**Computed mean nearest-neighbour distance, density of states near the Fermi level and formation energy for crystals of space group P6/mmm**

For 12 crystals of space group P6/mmm, the mean nearest-neighbour distance, density of states near the Fermi level and formation energy were calculated with r2SCAN. The calculations were performed with VASP, and the results are collected in the table.

```
crystal,mean nearest-neighbour distance (Å),DOS within 0.2 eV of the Fermi level (states/eV per atom),formation energy (eV/atom)
LaPd5,2.7577,0.8,-0.6069
ScP2,2.5341,0.4,-0.5199
SrSn2,3.1603,0.4,-0.4703
SrSi2,2.6839,0.5,-0.3545
BaPb5,3.3304,0.5,-0.3339
LaIr5,2.7271,1.2,-0.3267
ThZn2,2.8032,1.0,-0.3020
LaNi5,2.5069,0.7,-0.2500
In2Ni3Au,2.5934,0.8,-0.0493
In2Tl,3.1906,0.5,0.0155
TlSb2,3.2249,0.5,0.1133
CdN2,1.6931,0.3,0.1335
```

For the crystals in the table, the mean nearest-neighbour distance gives no clear indication of the formation energy. The highest formation energy in the table is found for CdN2, at 0.1335 eV/atom, and the lowest for LaPd5, at -0.6069 eV/atom. Comparable values of the mean nearest-neighbour distance are obtained for LaPd5 and ThZn2 (2.7577 Å and 2.8032 Å). Their formation energies, however, are clearly different: -0.6069 eV/atom for LaPd5 and -0.3020 eV/atom for ThZn2.